## Table of mean nearest-neighbour distance, lattice parameter b and effective electron mass for crystals of space group P2/m

For 6 crystals of space group P2/m, the table gives the mean nearest-neighbour distance, lattice parameter b and effective electron mass calculated with rev-vdW-DF2 in CP2K. The column for mean atomic mass is derived from the formula alone.

| crystal | mean nearest-neighbour distance (Å) | b (Å) | electron mass (mₑ) | mean atomic mass (u) |
|---|---|---|---|---|
| Cd4SiGeO8 | 2.00 | 3.012 | 0.149 | 48 |
| ZrPtS4 | 2.46 | 3.619 | 0.416 | 69 |
| SiSnSe2S2 | 2.46 | 3.644 | 0.254 | 61 |
| HfPtSe2S2 | 2.50 | 3.676 | 0.418 | 99 |
| ZrPtSe2S2 | 2.51 | 3.700 | 0.436 | 85 |
| SrCaBrN | 2.69 | 3.835 | 0.264 | 55 |

Where the mean nearest-neighbour distance is larger, the lattice parameter b tends to be larger too. With 3.835 Å, SrCaBrN has the largest lattice parameter b listed, while Cd4SiGeO8 has the smallest at 3.012 Å.